Computed volumes per atom for crystals that contain sulfur

Calculations with rev-vdW-DF2, performed in VASP, provide the volumes per atom of the 10 crystals that contain sulfur shown below. No calculation is involved in the mean atomic mass, which is obtained from the formula of each crystal.

```
crystal             mean atomic mass (u)  volume per atom (Å³)
HgPbSeS (P3m1)                       130                  32.8
Bi4TeSe3S2 (Cm)                      126                  28.9
Pt3Te2Se2S2 (P3m1)                   118                  21.0
Cd8TeSe5S2 (Pm)                       93                  23.2
Sn5TeSe8S (P3m1)                      92                  26.5
Ti4Te6SeS (Pm)                        89                  25.6
Pt2Sn2SeS7 (P3m1)                     78                  21.0
ZrSeS (P3m1)                          67                  23.8
NbReMo2S8 (P3m1)                      61                  18.1
B2S3 (R-3c)                           24                  17.6
```

Across the table, the mean atomic mass is usually higher where the volume per atom is larger. Against this tendency, the mean atomic mass of Ti4Te6SeS is lower than that of Pt3Te2Se2S2, 89 u as opposed to 118 u, even though Ti4Te6SeS has the larger volume per atom of the two (25.6 Å³ as opposed to 21.0 Å³). Values of the volume per atom extend from 32.8 Å³ in the case of HgPbSeS to 17.6 Å³ in the case of B2S3.